Films that contain zirconium: work function and density of states near the Fermi level

Here we look at 20 films that contain zirconium. For each one, the work function and density of states near the Fermi level were calculated with PBE, using VASP 6.6.1. These calculations start from crystal structures that had been relaxed with another method, namely PBEsol.

```
crystal         crystal structure                     film  work function (eV)  DOS within 0.2 eV of the Fermi level (states/eV per atom)
ZrTi2N3(10-10)              P-3m1                   10.6 Å                3.96                                                       0.49
Zr2AlC(10-10)            P6_3/mmc                   14.2 Å                3.71                                                       0.52
ZrTiN2(110)                P4/mmm                    4.4 Å                2.54                                                       0.56
Zr2AlN3(001)               I4/mmm                   20.0 Å                2.42                                                       0.30
Zr4TaC5(110)               I4/mmm                    9.2 Å                3.65                                                       0.20
ZrPtGe2(010)               Pmn2_1                   18.6 Å                3.73                                                       0.43
ZrN(10-10)                      –    8 Å, N at the surface                3.93                                                       0.40
Zr2Si(101)                 I4/mcm                   10.3 Å                3.31                                                       0.78
ZrHfN2(100)                  Pmmn                    9.4 Å                3.82                                                       0.52
Zr6SiCN2(0001)                  –  10 Å, Si at the surface                5.06                                                       0.82
ZrAgGe(001)                I4/mmm                   14.3 Å                3.55                                                       0.48
ZrGe2(010)                   Cmcm                    7.4 Å                4.02                                                       0.47
ZrHf2Si3(100)                   –  10 Å, Zr at the surface                2.64                                                       0.56
ZrHf(11-20)               WC type                    4.8 Å                3.30                                                       1.24
Zr2SiGe(100)               Pmn2_1                    3.8 Å                3.86                                                       0.67
ZrAl3(100)                 I4/mmm                   10.0 Å                4.26                                                       0.43
ZrGe(001)               rock salt                   16.2 Å                4.27                                                       0.21
ZrSi(110)                    Cmcm                   14.0 Å                2.71                                                       0.63
ZrCo2Si2(100)              I4/mmm                    3.7 Å                4.62                                                       0.90
ZrCoH3(100)                  Cmcm                    5.3 Å                3.64                                                       0.40
```

Of the crystals in the table, ZrHf(11-20) has the highest density of states near the Fermi level, at 1.24 states/eV per atom, and Zr4TaC5(110) has the lowest, at 0.20 states/eV per atom. If you compare the work function with the density of states near the Fermi level, you will not find any clear pattern here. The 3 crystals that contain hafnium have a mean density of states near the Fermi level of 0.77 states/eV per atom, while the rest have a mean of 0.51 states/eV per atom. Two crystals can share nearly the same work function and still differ in density of states near the Fermi level: Zr2Si(101) has 3.31 eV and 0.78 states/eV per atom, while ZrHf(11-20) has 3.30 eV and 1.24 states/eV per atom.